Here we look at 12 crystals that contain silver. For each one, the maximum atomic spin moment and formation energy were calculated with PBE+U, using VASP 6.6.1.

| crystal | structure | max. spin moment of an atom (μB) | formation energy (eV/atom) |
|---|---|---|---|
| BaCoAgF6 | Cc | 3.25 | -2.68 |
| VAgF5 | Pnma | 0.99 | -2.55 |
| Ti4V2Ag3O13 | C2/m | 1.50 | -2.54 |
| GdAgW2O8 | C2/m | 6.84 | -2.37 |
| V6Ag3O13 | C2/m | 1.53 | -1.98 |
| MnAgPtF6 | Cc | 4.62 | -1.89 |
| Cr2AgO4 | spinel | 2.91 | -1.77 |
| MnCr3Ag2O8 | R3m | 4.55 | -1.67 |
| FeAgS2O8 | C2/m | 4.35 | -1.67 |
| V2CoAg2O7 | P-42_1m | 2.68 | -1.65 |
| LuCo6AgO8 | R-3 | 2.62 | -1.42 |
| NaCr2Ag3O6 | Pc | 2.87 | -1.30 |

For these crystals, the maximum atomic spin moment and the formation energy do not appear to be related in any clear way. Of the crystals in the table, NaCr2Ag3O6 has the highest formation energy, at -1.30 eV/atom, and BaCoAgF6 has the lowest, at -2.68 eV/atom. The 9 crystals that contain oxygen have a mean formation energy of -1.82 eV/atom, while the rest have a mean of -2.37 eV/atom.